Calculated density and mean nearest-neighbour distance of crystals that contain selenium

This table gives density and mean nearest-neighbour distance for 13 crystals that contain selenium. Calculations done in VASP at the r2SCAN+rVV10 level. Mean atomic mass here is a formula value, not an output of the runs.

| crystal | density (g/cm³) | mean atomic mass (u) | mean nearest-neighbour distance (Å) |
|---|---|---|---|
| SiSe2 (CdI2 type) | 4.748 | 62.0 | 2.4651 |
| TiSnSe2S2 (P2/m) | 4.674 | 64.8 | 2.5186 |
| Ni3Se2 (R32) | 7.548 | 66.8 | 2.3477 |
| CrNi2Se4 (P-42m) | 5.447 | 69.3 | 2.2657 |
| GeSnSe2 (P2_1/m) | 5.685 | 87.3 | 2.6214 |
| Pd3TeSe5 (P3m1) | 7.538 | 93.5 | 2.5550 |
| VPtSe4 (P-3m1) | 7.412 | 93.7 | 2.5158 |
| TaWSe2S2 (P-6m2) | 8.084 | 97.8 | 2.4992 |
| TaWSe2S2 (P3m1) | 8.082 | 97.8 | 2.4799 |
| PtSnSe4 (P2/m) | 7.314 | 104.9 | 2.5551 |
| ReMo3Te4Se4 (Pm) | 7.812 | 108.4 | 2.5916 |
| Mo4Te7Se (P3m1) | 7.479 | 113.0 | 2.6941 |
| CdHg4Se5 (I-4m2) | 7.471 | 131.0 | 2.6615 |

Mean nearest-neighbour distance and mean atomic mass tend to rise together here. There are exceptions. GeSnSe2 is an exception with respect to TaWSe2S2 (P-6m2). Its mean nearest-neighbour distance is larger (2.6214 Å against 2.4992 Å), but its mean atomic mass is lower (87.3 u against 97.8 u). Same for TiSnSe2S2 and TaWSe2S2 (P3m1). TiSnSe2S2 has the larger mean nearest-neighbour distance, 2.5186 Å against 2.4799 Å. Its mean atomic mass of 64.8 u is still lower than the 97.8 u of TaWSe2S2 (P3m1). Largest value of mean nearest-neighbour distance is for Mo4Te7Se (2.6941 Å). Smallest is for CrNi2Se4 (2.2657 Å).